I calculated the shear modulus and effective hole mass of 15 crystals that contain magnesium with PBEsol in the unnamed plane-wave code, and the table below lists the results.

| crystal | structure | shear modulus (GPa) | hole mass (mₑ) |
|---|---|---|---|
| MgPb2Br6 | P-31m | 11.2 | 0.56 |
| Mg2Zn4Te3S3 | Cm | 20.9 | 0.32 |
| MgSn3C4N8 | R-3m | 24.9 | 0.51 |
| MgZnCd2Te4 | Pm | 14.7 | 0.26 |
| Mg3Zn2HgO6 | C2 | 35.0 | 0.62 |
| MgSiSbAs | I2_12_12_1 | 22.4 | 0.16 |
| CaMg2As2 | P-3m1 | 38.0 | 0.23 |
| Mg2Zn2CdS5 | Imm2 | 22.8 | 0.58 |
| Mg8Te3Se4S | R-3m | 39.2 | 0.32 |
| YMgGaSnN4 | Pm | 44.3 | 2.41 |
| MgZn4S5 | Imm2 | 29.8 | 0.41 |
| MgSiAsP | I2_12_12_1 | 29.3 | 0.28 |
| MgGaInSnN4 | Pm | 66.5 | 0.41 |
| MgNb2S4 | Pnnm | 59.1 | 0.55 |
| MgZn3Cd2O6 | Cm | 29.7 | 0.45 |

The effective hole mass and the shear modulus appear unrelated here. Of all entries, MgGaInSnN4 comes out with the highest shear modulus (66.5 GPa), while MgPb2Br6 has the lowest (11.2 GPa).